Table of density of states near the Fermi level and work function for films that contain nitrogen

For 9 films that contain nitrogen, the table gives density of states near the Fermi level and work function as calculated with r2SCAN in GPAW 26.7.0. The structures were relaxed beforehand with PBE.

| crystal | crystal structure | film | DOS within 0.2 eV of the Fermi level (states/eV per atom) | work function (eV) |
|---|---|---|---|---|
| NbN(11-20) | WC type | 11.8 Å | 0.40 | 4.154 |
| Hf4CN3(010) | C2/m | 8.1 Å | 0.49 | 3.367 |
| ZrTiN2(110) | P4/mmm | 8.9 Å | 0.43 | 2.239 |
| SrN2(110) | I4/mmm | 13.6 Å | 0.56 | 1.553 |
| TaN(10-10) | P-62m | 15.1 Å | 0.30 | 3.737 |
| Ta2N(10-10) | CdI2 type | 13.4 Å | 0.54 | 4.092 |
| Hf3NbN4(100) | C2/m | 10.4 Å | 0.48 | 4.233 |
| HfN(001) | rock salt | 9.1 Å | 0.45 | 2.279 |
| WMo2N3(11-20) | – | 9 Å, W at the surface | 0.59 | 4.686 |

- The largest work function in the table belongs to WMo2N3(11-20), 4.686 eV, the smallest to SrN2(110), 1.553 eV.
- The density of states near the Fermi level does not follow the work function in any clear way here.
- For NbN(11-20), work function 4.154 eV and density of states near the Fermi level 0.40 states/eV per atom, for Ta2N(10-10), 4.092 eV and 0.54 states/eV per atom: close in work function, clearly apart in density of states near the Fermi level.